**Crystals of space group P6_3mc that contain selenium: calculated minimum optical phonon frequency and band gap**

The following table gathers calculated values of the minimum optical phonon frequency and band gap for 12 crystals of space group P6_3mc that contain selenium. All of them come from PBE calculations carried out in VASP 6.6.1.

| crystal | min. optical phonon at Γ (cm⁻¹) | band gap (eV) |
|---|---|---|
| MgBeSe2 | 40.25 | 2.605 |
| Mg3Te2Se | 23.87 | 1.880 |
| Zn2SeS | 47.89 | 1.352 |
| MgCdSe2 | 27.04 | 1.260 |
| ZnSe | 44.30 | 1.148 |
| CdPbSeS | 11.62 | 1.136 |
| Cd2SeS | 25.97 | 0.651 |
| Zn3Te2Se | 30.85 | 0.530 |
| Cd3Te2Se | 13.55 | 0.259 |
| MgHgSe2 | 20.75 | 0.232 |
| SrSnSe3 | -77.97 | 0.000 |
| Hg2SeS | 18.21 | 0.000 |

On the whole, the minimum optical phonon frequency is higher in crystals whose band gap is larger, although not in every case. One exception is Mg3Te2Se: its band gap of 1.880 eV is larger than that of ZnSe (1.148 eV), but its minimum optical phonon frequency, 23.87 cm⁻¹, is lower than the 44.30 cm⁻¹ of ZnSe. If we separate out the 4 crystals that contain magnesium, their mean band gap comes to 1.494 eV, while the rest average 0.634 eV. As a rule, the band gaps from PBE fall below those found in measurements. In phonon tables of this kind, a negative frequency should be read as an imaginary one, which tells us that the structure is not stable in this form.